A table of change in volume per atom and maximum gap near the Fermi level for point defects in crystals that contain phosphorus

Using the unnamed code with PBE, I calculated the change in volume per atom and maximum gap near the Fermi level of 9 point defects in crystals that contain phosphorus, and these are the values.

```json
[
  {"crystal": "AlGa2P3", "crystal structure": "Imm2", "defect": "Se-doped, cell of 30 atoms", "change in volume (%)": 1.10, "max. gap near the Fermi level (eV)": 1.655},
  {"crystal": "AlGa4P5", "crystal structure": "Imm2", "defect": "10% C", "change in volume (%)": -4.81, "max. gap near the Fermi level (eV)": 1.565},
  {"crystal": "KCrP2S7", "crystal structure": "C2", "defect": "7.14% As", "change in volume (%)": 0.60, "max. gap near the Fermi level (eV)": 0.793},
  {"crystal": "B2PN", "crystal structure": "P-4m2", "defect": "6.25% S", "change in volume (%)": -0.11, "max. gap near the Fermi level (eV)": 0.509},
  {"crystal": "Ga3AsP2", "crystal structure": "Cm", "defect": "16.7% Hg", "change in volume (%)": 3.35, "max. gap near the Fermi level (eV)": 0.371},
  {"crystal": "In6AsP5", "crystal structure": "C222", "defect": "Ga-doped, cell of 24 atoms", "change in volume (%)": -1.87, "max. gap near the Fermi level (eV)": 0.298},
  {"crystal": "GaP", "crystal structure": "wurtzite", "defect": "Ru-doped, cell of 36 atoms", "change in volume (%)": -0.47, "max. gap near the Fermi level (eV)": 0.297},
  {"crystal": "Ga5In2As2P5", "crystal structure": "R3m", "defect": "16.7% Se", "change in volume (%)": 1.07, "max. gap near the Fermi level (eV)": 0.243},
  {"crystal": "RuP2", "crystal structure": "Pnnm", "defect": "Rh-doped, cell of 24 atoms", "change in volume (%)": 0.21, "max. gap near the Fermi level (eV)": 0.219}
]
```

Of all entries, Se-doped AlGa2P3 shows the largest maximum gap near the Fermi level, at 1.655 eV, while the smallest maximum gap near the Fermi level belongs to Rh-doped RuP2, at 0.219 eV. In this table I see no clear relation between the change in volume per atom and the maximum gap near the Fermi level. The mean maximum gap near the Fermi level is 0.304 eV for the 3 crystals that contain arsenic and 0.840 eV for the remaining ones.